The table holds calculated product of resistivity and mean free path, basal-plane Drude plasma energy and phonon-limited resistivity at 300 K. It covers 9 crystals that contain silver. The calculations used PBEsol in the unnamed code. The mass column needs no calculation. The formula fixes it.

```
crystal            mean atomic mass (u)  resistivity × mean free path (×10⁻¹⁶ Ω m²)  basal-plane Drude plasma energy (eV)  resistivity from phonons at 300 K (μΩ cm)
Ag3Sn (P-3m1)                       111                                        9.50                                   8.5                                       6.51
InCuAg2 (I-4m2)                      99                                        8.41                                   8.8                                       5.44
SrAg2Ge2 (I4/mmm)                    90                                       14.57                                   4.9                                      11.88
AgO (P4_2/mmc)                       62                                       16.92                                   3.0                                      77.66
Al5Ag (P4/mmm)                       40                                        6.80                                  10.6                                       4.83
AlCuAg (P3m1)                        66                                        9.07                                   7.4                                       6.71
LiAg (WC type)                       57                                        9.18                                   7.9                                       6.05
Al3CoAg (P3m1)                       50                                       16.47                                   5.0                                       7.52
AlAg (P3m1)                          67                                       11.37                                   6.9                                       8.99
```

In most cases a larger product of resistivity and mean free path goes with a lower basal-plane Drude plasma energy. This is a tendency, not a law. Not every pair fits. For Ag3Sn the product of resistivity and mean free path is 9.50 ×10⁻¹⁶ Ω m² and the basal-plane Drude plasma energy is 8.5 eV. For AlCuAg they are 9.07 ×10⁻¹⁶ Ω m² and 7.4 eV. The basal-plane Drude plasma energy of Ag3Sn is higher, although its product of resistivity and mean free path is larger.